### Calculated band gap, mean nearest-neighbour distance and lattice parameter c of crystals of space group P3m1 that contain nitrogen

We look at the band gap, mean nearest-neighbour distance and lattice parameter c of 8 crystals of space group P3m1 that contain nitrogen. The numbers are calculated, not measured. The method is BLYP, and the program is VASP.

| crystal | band gap (eV) | mean nearest-neighbour distance (Å) | c (Å) |
|---|---|---|---|
| ZrCdN2 | 1.1 | 2.2348 | 5.862 |
| NiSnN2 | 0.0 | 2.0548 | 5.804 |
| MgSnN2 | 0.0 | 2.0897 | 5.658 |
| ZnSnN2 | 0.0 | 2.0981 | 5.635 |
| MgZrN2 | 2.2 | 2.1098 | 5.508 |
| ZrZnN2 | 2.1 | 2.0791 | 5.391 |
| GaAlN2 | 2.6 | 1.9361 | 5.200 |
| B2PN | 1.1 | 1.7164 | 4.895 |

- Of all crystals in the table, ZrCdN2 has the largest lattice parameter c, at 5.862 Å. The smallest lattice parameter c belongs to B2PN, at 4.895 Å.
- A larger mean nearest-neighbour distance usually means a larger lattice parameter c in this table. The link is a tendency, not an exact one.
- An exception appears with MgZrN2 and NiSnN2. Of the two, MgZrN2 has the larger mean nearest-neighbour distance: 2.1098 Å versus 2.0548 Å. Its lattice parameter c, however, is smaller: 5.508 Å versus 5.804 Å.
- Among the crystals that contain tin, 3 in all, the mean lattice parameter c is 5.699 Å. Among the remaining ones it is 5.371 Å.